Crystals of space group Cmmm: transverse speed of sound, Young's modulus, longitudinal speed of sound and bulk modulus

The 9 crystals of space group Cmmm in the following table were each treated with MACE-MPA-0 in MACE, and the table shows the calculated transverse speed of sound, Young's modulus, longitudinal speed of sound and bulk modulus.

| crystal | transverse speed of sound (km/s) | Young's modulus (GPa) | longitudinal speed of sound (km/s) | bulk modulus (GPa) |
|---|---|---|---|---|
| HfSn3Se8 | 1.2 | 24.90 | 2.946 | 40 |
| AlWS4 | 2.5 | 75.65 | 4.477 | 59 |
| InCo2Ni | 2.4 | 142.96 | 5.051 | 161 |
| Al6Ni5Cu | 3.3 | 171.10 | 6.507 | 165 |
| Fe5NiPt2 | 2.4 | 173.78 | 4.771 | 179 |
| BaSr2Ta3O9 | 3.0 | 187.52 | 5.765 | 175 |
| YTaO4 | 3.3 | 196.52 | 6.314 | 171 |
| MnNi5 | 3.3 | 234.56 | 5.969 | 184 |
| TaW7 | 2.7 | 362.69 | 5.344 | 352 |

As the bulk modulus becomes higher, the Young's modulus mostly becomes higher too, with some exceptions. Compare Fe5NiPt2 with YTaO4: Fe5NiPt2 has the higher bulk modulus (179 GPa against 171 GPa) but the lower Young's modulus (173.78 GPa against 196.52 GPa). The mean Young's modulus is 248.91 GPa among the 3 crystals that contain tantalum and 137.16 GPa among the remainder. At the top of the range for Young's modulus is TaW7, with 362.69 GPa. At the bottom is HfSn3Se8, with 24.90 GPa.